# Computed density and volume per atom of selected crystals that contain boron

The table below lists the density and volume per atom of 17 crystals that contain boron, as calculated with SevenNet-0 in SevenNet 0.13.0. While the other quantities are calculated, the mean atomic mass is fixed by the chemical formula.

```
crystal    structure  density (g/cm³)  mean atomic mass (u)  volume per atom (Å³)
HfCoB          P-62m            11.63                  82.7                 11.81
AlGaBSb3        P3m1             5.19                  78.8                 25.23
Nb3B2         P4/mbm             7.75                  60.1                 12.88
Al2InBAs4         Pm             4.51                  59.9                 22.04
AgB         P6_3/mmc             7.72                  59.3                 12.77
FeMoB           Fmmm             8.28                  54.2                 10.87
Sc3SnB         Pm-3m             4.34                  52.9                 20.23
Sc3InB         Pm-3m             4.16                  52.1                 20.80
GaIn2BN4          Pm             6.28                  45.8                 12.10
ScNb2VB4          Cm             5.95                  40.6                 11.34
InBN2          P-4m2             6.18                  38.4                 10.32
FeCoB2        Pmn2_1             7.24                  34.1                  7.82
CrMo2B12        Immm             4.99                  24.9                  8.30
Sc2AlBN4        P3m1             3.32                  23.0                 11.47
FeBO3           R-3c             4.09                  22.9                  9.31
GaB4N5           R3m             4.37                  18.3                  6.95
AlBN2             C2             2.98                  16.5                  9.17
```

The volume per atom ranges from 6.95 Å³ for GaB4N5 to 25.23 Å³ for AlGaBSb3. A tendency can be seen for the mean atomic mass to be higher in those crystals whose volume per atom is larger. The tendency does not hold for Sc3InB and HfCoB. With a volume per atom of 20.80 Å³, Sc3InB exceeds HfCoB (11.81 Å³) in this respect, but its mean atomic mass of 52.1 u is lower than that of HfCoB, which is 82.7 u. A mean volume per atom of 16.98 Å³ is found for the 4 entries that contain aluminium, compared with 11.96 Å³ for the rest of the table.